# Calculated electron affinity, ionisation energy and minimum direct gap for films with (100) faces

Each row is one of 12 films with (100) faces. The electron affinity, ionisation energy and minimum direct gap come from calculations with optB86b-vdW. The program was VASP. The geometries come from an earlier relaxation with PBE.

| crystal | crystal structure | film | electron affinity (eV) | ionisation energy (eV) | minimum direct gap (eV) |
|---|---|---|---|---|---|
| HfGeO4(100) | Cmmm | 9.8 Å | 7.3 | 7.92 | 0.58 |
| TiO2(100) | rutile | 9.3 Å | 5.5 | 7.86 | 2.40 |
| SiO2(100) | P4_12_12 | 10.2 Å | 5.2 | 7.32 | 2.14 |
| SiGeO4(100) | P2_1 | 13.2 Å | 6.0 | 7.08 | 1.07 |
| ZrGeO4(100) | I-4m2 | 7.7 Å | 4.2 | 6.85 | 2.91 |
| TiSiO4(100) | Pmn2_1 | 8.5 Å | 4.3 | 6.44 | 2.13 |
| Nb2S5(100) | C2 | 19.5 Å | 5.8 | 6.38 | 0.74 |
| Bi2Se3(100) | Pnma | 17.5 Å | 4.6 | 5.51 | 1.01 |
| BiSbSe3(100) | Pnma | 17.4 Å | 4.6 | 5.47 | 1.06 |
| Sc2GeTe3Se(100) | Imm2 | 14.5 Å | 4.4 | 4.91 | 0.71 |
| Si2Ge(100) | C2/m | 11.8 Å, H-capped | 3.7 | 4.71 | 1.00 |
| SiGe(100) | Pmma | 9.9 Å, H-capped | 3.6 | 4.68 | 1.14 |

The ionisation energy ranges from 4.68 eV for SiGe(100) to 7.92 eV for HfGeO4(100). Here ionisation energy and electron affinity mostly rise together. A higher ionisation energy usually comes with a larger electron affinity. Compare ZrGeO4(100) and BiSbSe3(100). ZrGeO4(100) has the higher ionisation energy, 6.85 eV against 5.47 eV. But its electron affinity, 4.2 eV, is smaller than the 4.6 eV of BiSbSe3(100). The mean ionisation energy is 7.25 eV for the 6 crystals that contain oxygen, and 5.28 eV for the rest.